For 6 crystals of space group P2_1/c that contain oxygen I calculated the band gaps with r2SCAN+rVV10, running the calculations in the unnamed code. The results are in the table that follows. I did not calculate the mean atomic mass. It comes directly from the chemical formula.

| crystal | mean atomic mass (u) | band gap (eV) |
|---|---|---|
| As2O3 | 39.6 | 3.8 |
| WO3 | 58.0 | 2.1 |
| TiO2 | 26.6 | 2.7 |
| KHCO3 | 16.7 | 5.9 |
| AgO | 61.9 | 0.1 |
| ScOF | 26.7 | 5.0 |

Crystals with a higher mean atomic mass mostly have a smaller band gap. The tendency does not hold for As2O3 and TiO2. The mean atomic mass of As2O3 is 39.6 u and that of TiO2 is 26.6 u, but the band gap of As2O3, 3.8 eV, is larger than the 2.7 eV of TiO2. The band gap ranges from 0.1 eV for AgO to 5.9 eV for KHCO3.